Electron affinity and minimum direct gap of films with (100) faces

Below are calculated electron affinity and minimum direct gap for 9 films with (100) faces. Method: HSE06, program: VASP. Before these calculations, the structures had been relaxed with PBE.

```
crystal	crystal structure	film	electron affinity (eV)	minimum direct gap (eV)
B2Te5(100)	I4/m	16.0 Å	4.272	1.3
Sc2GeTe4(100)	I-4m2	8.9 Å	3.895	1.2
SiGe(100)	Pnma	19.6 Å, H-capped	3.554	1.1
Al4GaP5(100)	I-4m2	3.9 Å	3.469	3.2
AlGaInAs3(100)	Imm2	4.2 Å	3.457	2.2
BiF3(100)	Pnma	9.8 Å	2.961	5.8
ZrHfO4(100)	I-4m2	8.0 Å	2.270	5.9
CaLaAlO4(100)	I4mm	7.5 Å	1.495	4.3
BaHCl(100)	P4/nmm	6.6 Å	1.126	4.6
```

ZrHfO4(100) has the largest minimum direct gap in the table at 5.9 eV, and SiGe(100) the smallest at 1.1 eV. Crystals with a larger electron affinity mostly have a smaller minimum direct gap, though not in every case. Compare B2Te5(100) and SiGe(100): B2Te5(100) has an electron affinity of 4.272 eV and SiGe(100) one of 3.554 eV, so B2Te5(100) has the larger electron affinity. Its minimum direct gap is larger, though: 1.3 eV for B2Te5(100), 1.1 eV for SiGe(100).